# Calculated density, transverse speed of sound and longitudinal speed of sound of crystals that contain platinum

We ran PET-OMat-S calculations in UPET 0.3.1 for 9 crystals that contain platinum. The table shows the resulting density, transverse speed of sound and longitudinal speed of sound.

```
crystal	density (g/cm³)	transverse speed of sound (km/s)	longitudinal speed of sound (km/s)
Al3CoPtRh (Immm)	9.08	2.8	5.483
Fe2Ni3Pd2Pt (Pmm2)	11.16	2.7	4.526
FeNi2Pt (R3m)	12.18	2.7	5.036
Ni2PtIrSi2Ge2 (Pm)	10.24	2.6	4.941
FeNi2Pt (P-3m1)	12.20	2.4	4.922
Al2CuPt (P4/mmm)	9.21	2.2	4.766
TaInPt (half-Heusler)	13.26	2.1	4.170
MnPt4 (I4/mmm)	18.25	1.9	3.692
NiPd3Pt2Si3 (Amm2)	11.22	1.7	4.402
```

The longitudinal speed of sound and the density mostly run against each other: a higher longitudinal speed of sound usually means a lower density. The trend fails for FeNi2Pt (R3m) and Al2CuPt. FeNi2Pt (R3m) has the higher longitudinal speed of sound of the two, 5.036 km/s against 4.766 km/s. Still, its density is higher, at 12.18 g/cm³ against 9.21 g/cm³.